**Minimum direct gap and effective electron mass of crystals of four elements**

The table lists the minimum direct gap and effective electron mass of 13 crystals of four elements, calculated with GLLB-SC in GPAW. The structures come from a prior relaxation with PBE+D3(BJ). The mean atomic mass is not a result of the calculations but follows from the formula.

```
crystal,minimum direct gap (eV),mean atomic mass (u),electron mass (mₑ)
Ba2SnPbF8 (P4mm),5.64,62.71,0.7
CuSbP2Se6 (P-31c),1.52,72.11,0.2
WMoTeS3 (Pmn2_1),1.58,83.93,0.6
CaMgPCl (R3m),3.93,32.70,0.5
Ga2In6Se5S3 (P3m1),1.10,82.46,0.1
Ca2SnPbF8 (P4mm),5.54,46.50,0.7
PtSnSe2S2 (C2/m),1.18,89.31,0.4
GaInTeSe (Cm),0.76,97.78,0.1
W3MoTe4Se4 (Pmm2),1.23,122.81,0.6
ZrHfSeS3 (P3m1),2.08,74.14,0.6
ScBiTeSe2 (R3m),2.34,107.90,0.9
Zr2TiSe3S3 (R3),1.24,62.60,0.6
WMo3Se5S3 (P3m1),1.60,80.23,0.7
```

The table shows a tendency for the minimum direct gap to increase with the effective electron mass. Compare WMo3Se5S3 with CaMgPCl: WMo3Se5S3 has the larger effective electron mass (0.7 mₑ versus 0.5 mₑ) but the smaller minimum direct gap (1.60 eV versus 3.93 eV).

Ba2SnPbF8 has the largest minimum direct gap in the table, 5.64 eV, and GaInTeSe the smallest, 0.76 eV. Of the crystals, 9 contain selenium. Their mean minimum direct gap is 1.45 eV, compared with 4.17 eV for the rest.